### Computed mean nearest-neighbour distance, elastic constant C33 and Poisson's ratio of crystals of space group P3m1

Calculations with PET-MAD-S 1.6 in UPET 0.3.1 gave the mean nearest-neighbour distance, elastic constant C33 and Poisson's ratio shown here. The table contains 12 crystals of space group P3m1. Unlike the other columns, the mean atomic mass is fixed by the formula.

| crystal | mean atomic mass (u) | mean nearest-neighbour distance (Å) | C33 (GPa) | Poisson's ratio |
|---|---|---|---|---|
| Pb2SbCl | 142.90 | 3.0595 | 44.9 | 0.4382 |
| CuAg2Sn | 99.50 | 2.7470 | 128.1 | 0.4033 |
| Cd5HgTe3S3 | 103.47 | 2.6421 | 75.9 | 0.3771 |
| Ga2SbAsN2 | 60.69 | 2.1405 | 138.1 | 0.3678 |
| AgIrRuMo | 124.28 | 2.6901 | 338.5 | 0.3356 |
| ZnCdHgTe3 | 126.86 | 2.7402 | 74.9 | 0.3250 |
| Mg2PBr | 39.87 | 2.5669 | 104.3 | 0.3111 |
| GaIn2Sb2P | 95.64 | 2.6170 | 96.6 | 0.2853 |
| ZrWMo4N6 | 61.91 | 2.1739 | 584.5 | 0.2566 |
| WMoSiGe | 95.13 | 2.5098 | 443.9 | 0.2201 |
| Ge8Sn4Te8SeS3 | 93.83 | 2.7894 | 25.0 | 0.2145 |
| GaB2P3 | 30.71 | 2.0241 | 324.8 | 0.1938 |

Crystals with a larger mean nearest-neighbour distance mostly have a lower elastic constant C33. This is a tendency, and exceptions occur. CuAg2Sn and Cd5HgTe3S3 go against this tendency. CuAg2Sn has the larger mean nearest-neighbour distance of the two (2.7470 Å against 2.6421 Å). Yet its elastic constant C33 is higher (128.1 GPa against 75.9 GPa). AgIrRuMo is a further exception. Its mean nearest-neighbour distance is larger than that of Mg2PBr, at 2.6901 Å against 2.5669 Å. Its elastic constant C33 is nevertheless higher, at 338.5 GPa against 104.3 GPa.